Crystals of space group P6_3/mmc that contain silicon: calculated elastic constant C13 and elastic constant C44

For 8 crystals of space group P6_3/mmc that contain silicon we collect here the elastic constant C13 and elastic constant C44, obtained from calculations with MACE-MPA-0 in MACE 0.3.16.

| crystal | C13 (GPa) | C44 (GPa) |
|---|---|---|
| Li9Si4 | 4.6 | 20 |
| LiSiPb | 10.1 | 5 |
| Si | 32.4 | 44 |
| MnFeSi | 44.7 | 37 |
| YAlFe3Si | 63.8 | 91 |
| Mn3Si | 82.1 | 29 |
| YAlCo3Si | 102.1 | 82 |
| YAlRu3Si | 146.4 | 72 |

The elastic constant C13 is highest for YAlRu3Si (146.4 GPa) and lowest for Li9Si4 (4.6 GPa). Crystals with a higher elastic constant C13 mostly show a higher elastic constant C44 too, even if a few do not follow this pattern. A counterexample is provided by Mn3Si and Si. With an elastic constant C13 of 82.1 GPa, Mn3Si lies above Si at 32.4 GPa, but its elastic constant C44, at 29 GPa, is lower than the 44 GPa found for Si. For YAlRu3Si and YAlFe3Si, the elastic constant C13 values are 146.4 GPa and 63.8 GPa, respectively, so YAlRu3Si has the higher elastic constant C13. Its elastic constant C44 of 72 GPa is nevertheless lower than the 91 GPa of YAlFe3Si, which again goes against the tendency. If we separate out the 3 crystals that contain yttrium, their mean elastic constant C13 comes to 104.1 GPa, while the rest average 34.8 GPa.